Listed here are 15 films that contain aluminium with their surface energy and band gap, calculated at the LDA level using VASP 6.6.1.

| crystal | crystal structure | film | surface energy (J/m²) | band gap (eV) |
|---|---|---|---|---|
| AlRe2B2(110) | Cmmm | 11.7 Å | 3.19 | 0.00 |
| AlN(10-10) | wurtzite | 5.4 Å | 2.34 | 2.57 |
| Ga3AlN4(010) | Cm | 4.7 Å | 2.32 | 1.48 |
| Al2W(100) | Cmmm | 5.5 Å | 2.08 | 0.00 |
| Al3Ni2(0001) | P-3m1 | 9.8 Å | 1.91 | 0.00 |
| Al6NiRu(11-20) | P-6m2 | 6.3 Å | 1.44 | 0.00 |
| Al2GaP3(11-20) | P3m1 | 9.6 Å | 1.06 | 0.87 |
| AlP(10-10) | wurtzite | 10.0 Å | 0.95 | 1.71 |
| Al5In2(100) | C2/m | 13.4 Å | 0.93 | 0.00 |
| AlAs(110) | zinc blende | 8.1 Å | 0.89 | 1.06 |
| GaAl3As4(11-20) | R3m | 10.0 Å | 0.88 | 0.68 |
| AlGa4As5(010) | Cm | 8.0 Å | 0.81 | 0.90 |
| Al2BiAs(11-20) | R3m | 6.3 Å | 0.64 | 0.00 |
| InAlSb2(11-20) | R3m | 4.4 Å | 0.51 | 1.20 |
| AlInSbP(11-20) | R3m | 8.4 Å | 0.48 | 0.87 |

- In this table, the band gap and the surface energy show no clear relation to each other.
- AlRe2B2(110) has the highest surface energy in the table, at 3.19 J/m², while AlInSbP(11-20) has the lowest, at 0.48 J/m².
- Crystals that contain indium, of which there are 3, average 0.64 J/m² in surface energy, while the others average 1.54 J/m².